## Debye temperature, Fermi velocity, shear modulus and bulk modulus of crystals that contain arsenic

Below are the Debye temperature, Fermi velocity, shear modulus and bulk modulus of 8 crystals that contain arsenic. They come from PBE calculations in VASP 6.6.1.

| crystal | elastic Debye temperature (K) | mean Fermi velocity (×10⁵ m/s) | shear modulus (GPa) | bulk modulus (GPa) |
|---|---|---|---|---|
| Ga2SbAs (P-4m2) | 275 | 10.2 | 32.95 | 51.2 |
| AlSnAsSe (P4/mmm) | 302 | 9.4 | 36.41 | 61.9 |
| GaAs (rock salt) | 235 | 9.3 | 21.85 | 71.3 |
| InBSbAs (R3m) | 294 | 8.6 | 36.71 | 61.6 |
| HfAs (rock salt) | 291 | 8.1 | 59.58 | 126.8 |
| MnPtAs (half-Heusler) | 173 | 6.2 | 17.93 | 121.1 |
| Ni2SbAs (P-6m2) | 297 | 5.7 | 40.54 | 121.7 |
| TiAs (zinc blende) | 124 | 2.7 | 4.67 | 74.0 |

Ga2SbAs has the highest Fermi velocity, 10.2 ×10⁵ m/s. TiAs has the lowest Fermi velocity, 2.7 ×10⁵ m/s. In most cases, a higher Fermi velocity goes with a lower bulk modulus. An exception is HfAs. Its Fermi velocity of 8.1 ×10⁵ m/s is higher than the 2.7 ×10⁵ m/s of TiAs. Its bulk modulus of 126.8 GPa is higher than the 74.0 GPa of TiAs.